Work function and mean nearest-neighbour distance for a set of films with (0001) faces

The following table covers 14 films with (0001) faces. The work function and mean nearest-neighbour distance given there were calculated in SIESTA with PBE.

| crystal | crystal structure | film | work function (eV) | mean nearest-neighbour distance (Å) |
|---|---|---|---|---|
| Lu(0001) | hcp | 13.7 Å | 2.7 | 3.3625 |
| In(0001) | R-3m | 14.2 Å | 3.6 | 3.3463 |
| ScCd3(0001) | – | 7 Å, Cd at the surface | 3.5 | 3.0806 |
| Mg3Ag(0001) | – | 12 Å, Ag at the surface | 3.5 | 2.9869 |
| Sb(0001) | – | 15 Å, Sb at the surface | 4.0 | 2.9448 |
| ScZn2Cd(0001) | – | 7 Å, Zn at the surface | 2.9 | 2.8982 |
| GeSb3(0001) | – | 15 Å, Ge at the surface | 4.5 | 2.8694 |
| Ag(0001) | – | 10 Å, Ag at the surface | 4.4 | 2.8649 |
| TiAg(0001) | – | 9 Å, Ag at the surface | 3.7 | 2.8246 |
| Sn3Br(0001) | – | 12 Å, H-capped, Br at the surface | 5.7 | 2.7059 |
| CuAu2(0001) | P-3m1 | 13.4 Å | 4.8 | 2.6921 |
| Sn3Cl(0001) | – | 12 Å, H-capped, Cl at the surface | 6.2 | 2.6303 |
| Cu(0001) | hcp | 12.3 Å | 4.7 | 2.5501 |
| Ni3S2(0001) | R32 | 4.7 Å | 5.0 | 2.2056 |

The largest mean nearest-neighbour distance belongs to Lu(0001) (3.3625 Å), and the smallest mean nearest-neighbour distance to Ni3S2(0001) (2.2056 Å). Crystals with a larger mean nearest-neighbour distance tend, on the whole, to have a smaller work function. For In(0001) and ScZn2Cd(0001) the tendency is reversed. The mean nearest-neighbour distance is 3.3463 Å for In(0001) and 2.8982 Å for ScZn2Cd(0001), while the work function is 3.6 eV and 2.9 eV, so that the work function of In(0001) is larger despite its larger mean nearest-neighbour distance. For ScZn2Cd(0001) and GeSb3(0001), the mean nearest-neighbour distance hardly differs (2.8982 Å against 2.8694 Å), while the work function differs clearly (2.9 eV against 4.5 eV).